For 9 crystals of space group R3m, the table gives the band gap, density of states near the Fermi level and mean nearest-neighbour distance as obtained from r2SCAN+rVV10 calculations carried out with VASP. The column with the mean atomic mass is taken from the formula of each crystal rather than computed.

```
crystal	band gap (eV)	DOS within 0.2 eV of the Fermi level (states/eV per atom)	mean atomic mass (u)	mean nearest-neighbour distance (Å)
Al2B3PN4	0.0	0.06	17.3	1.693
GeSnC2	0.0	0.15	53.8	2.027
Nb3V3Fe2	0.0	0.79	67.9	2.577
SiGeSn2	0.0	0.15	84.5	2.583
InSbAsP	0.0	0.13	85.6	2.606
PdPtS2	0.0	0.51	91.4	2.315
TaSe2	0.0	0.75	113.0	2.597
NbTe2	0.0	0.94	116.0	2.801
ZnSnBi2	0.0	0.13	150.5	2.778
```

There is a general tendency in the table for the mean nearest-neighbour distance to be larger when the mean atomic mass is higher. PdPtS2 and SiGeSn2 show that the rule can fail. The mean atomic mass is higher for PdPtS2 (91.4 u) than for SiGeSn2 (84.5 u), whereas the mean nearest-neighbour distance is smaller for PdPtS2 (2.315 Å) than for SiGeSn2 (2.583 Å). The largest mean nearest-neighbour distance in the table belongs to NbTe2 (2.801 Å), the smallest to Al2B3PN4 (1.693 Å).